# The mean nearest-neighbour distance, formation energy and density of crystals of space group Cm, as calculated

The following table holds calculated values of the mean nearest-neighbour distance, formation energy and density for 14 crystals of space group Cm. The calculations were done with r2SCAN+D3(BJ) in VASP 6.6.1. The mean atomic mass in the table was not calculated but follows from the formula of each crystal.

```
crystal        mean nearest-neighbour distance (Å)  mean atomic mass (u)  formation energy (eV/atom)  density (g/cm³)
Re4Se5S3                                     2.428                102.99                     -0.3293              8.7
Bi6Te3SeS5                                   2.843                125.06                     -0.3426              7.1
GaSb3Te2Se2S2                                2.645                 91.23                     -0.2685              5.6
In5BiSe9                                     2.689                 99.59                     -0.6341              6.3
Nb2W2TeSe4S3                                 2.483                 91.10                     -0.8456              7.2
BiSb5Te9                                     3.031                131.08                     -0.1560              6.6
AsP5                                         2.245                 38.30                      0.0336              3.1
Ga3Tl3TeSe5                                  2.509                112.06                     -0.4319              6.5
TaWTe2S2                                     2.530                114.02                     -0.6310              8.6
AlIn7S8                                      2.470                 67.95                     -0.7823              4.4
Al3InSe4                                     2.455                 63.96                     -0.7729              4.1
Sn2SeS3                                      2.593                 68.76                     -0.5385              4.8
ReMoSe4                                      2.504                 99.67                     -0.4591              8.1
Zr2HfSnTe8                                   2.895                125.04                     -0.7954              6.6
```

A tendency can be seen for the mean nearest-neighbour distance to be larger where the mean atomic mass is higher. This does not hold for Re4Se5S3 and Sn2SeS3. The mean atomic mass of Re4Se5S3 is higher (102.99 u against 68.76 u), but its mean nearest-neighbour distance is smaller, at 2.428 Å against 2.593 Å. The mean nearest-neighbour distance ranges from 2.245 Å for AsP5 to 3.031 Å for BiSb5Te9.